Listed below are the calculated mean nearest-neighbour distances of 16 crystals that contain phosphorus. The calculations were done with LDA in VASP 6.6.1. The mean atomic mass is given for reference. It depends only on the formula and was not computed.

```
crystal               mean atomic mass (u)  mean nearest-neighbour distance (Å)
InB5PN5 (P3m1)                       22.49                               1.6801
LuFe4P12 (Im-3)                      45.30                               2.2392
Ga4SbP3 (P-43m)                      61.70                               2.3905
BP (P-6m2)                           20.89                               1.8386
NbPBr (P-6m2)                        67.93                               2.5714
B3SbAsP (P3m1)                       43.35                               2.0242
Nb5P6 (P6_3/mcm)                     59.12                               2.4745
Na3PS4 (P-42_1c)                     28.52                               2.3247
Cs2Zn2B2AsP3O16 (P1)                 32.39                               1.6561
MgBe2P2 (P-3m1)                      20.86                               2.2738
ZnSnP2 (Aem2)                        61.51                               2.3683
Al3Ga5As5P3 (P3m1)                   56.07                               2.3889
Mn2P2O7 (C2/m)                       25.80                               1.6311
MgSiP2 (I-42d)                       28.58                               2.3103
GaB5PN5 (P3m1)                       18.73                               1.6284
AlB5PN5 (P3m1)                       15.17                               1.6179
```

Of all entries, NbPBr shows the largest mean nearest-neighbour distance, at 2.5714 Å, while AlB5PN5 shows the smallest mean nearest-neighbour distance, at 1.6179 Å. Looking down the table, one sees that the mean nearest-neighbour distance mostly follows the mean atomic mass: crystals with a higher mean atomic mass usually have a larger mean nearest-neighbour distance. A comparison of Cs2Zn2B2AsP3O16 with MgBe2P2 runs against this tendency: Cs2Zn2B2AsP3O16 has a higher mean atomic mass (32.39 u against 20.86 u), and yet its mean nearest-neighbour distance, 1.6561 Å, is smaller than the 2.2738 Å of MgBe2P2. Although the mean atomic mass of BP (20.89 u) is close to that of MgBe2P2 (20.86 u), the two differ clearly in mean nearest-neighbour distance, with 1.8386 Å and 2.2738 Å.